# Point defects in crystals that contain nitrogen: outward shift of the neighbours, maximum shift of a host atom and gap between filled and empty levels

Below are the outward shift of the neighbours, maximum shift of a host atom and gap between filled and empty levels of 9 point defects in crystals that contain nitrogen. All values come from PBEsol calculations run in VASP.

<table>
<tr><th>crystal</th><th>crystal structure</th><th>defect</th><th>mean outward shift of neighbours (Å)</th><th>max. shift of a host atom (Å)</th><th>gap between filled and empty levels (eV)</th></tr>
<tr><td>Al2GaB3N6</td><td>P31m</td><td>Ga-on-Al antisite, cell of 36 atoms</td><td>0.04</td><td>0.050</td><td>3.8</td></tr>
<tr><td>AlN</td><td>wurtzite</td><td>N-on-Al antisite, cell of 36 atoms</td><td>0.03</td><td>0.202</td><td>1.1</td></tr>
<tr><td>YScAl2N4</td><td>P2/m</td><td>Al-on-Y antisite, cell of 32 atoms</td><td>-0.15</td><td>0.161</td><td>0.9</td></tr>
<tr><td>MgSiN2</td><td>I-42d</td><td>Mg vacancy, cell of 31 atoms</td><td>0.16</td><td>0.163</td><td>0.2</td></tr>
<tr><td>ScAl2Ga3N6</td><td>Cm</td><td>N vacancy (next to 2 Al and 2 Ga), cell of 35 atoms</td><td>-0.03</td><td>0.143</td><td>0.0</td></tr>
<tr><td>YSc5N6</td><td>P2/m</td><td>N vacancy (site 3 of 4), cell of 23 atoms</td><td>0.06</td><td>0.108</td><td>0.0</td></tr>
<tr><td>Ti3N2O3</td><td>Cmcm</td><td>O vacancy (3-fold site), cell of 47 atoms</td><td>0.25</td><td>0.322</td><td>0.0</td></tr>
<tr><td>Al2B3N5</td><td>Cm</td><td>Al vacancy (site 2 of 2), cell of 29 atoms</td><td>0.04</td><td>0.187</td><td>0.0</td></tr>
<tr><td>Ga5As3N2</td><td>Imm2</td><td>Ga vacancy (next to 4 As), cell of 29 atoms</td><td>-0.42</td><td>0.488</td><td>0.0</td></tr>
</table>

No clear connection between outward shift of the neighbours and maximum shift of a host atom appears in these results. For outward shift of the neighbours, the range runs from -0.42 Å for the Ga vacancy in Ga5As3N2 up to 0.25 Å for the O vacancy in Ti3N2O3. For the rest of the table the mean outward shift of the neighbours is 0.07 Å, whereas the 3 crystals that contain gallium average -0.14 Å.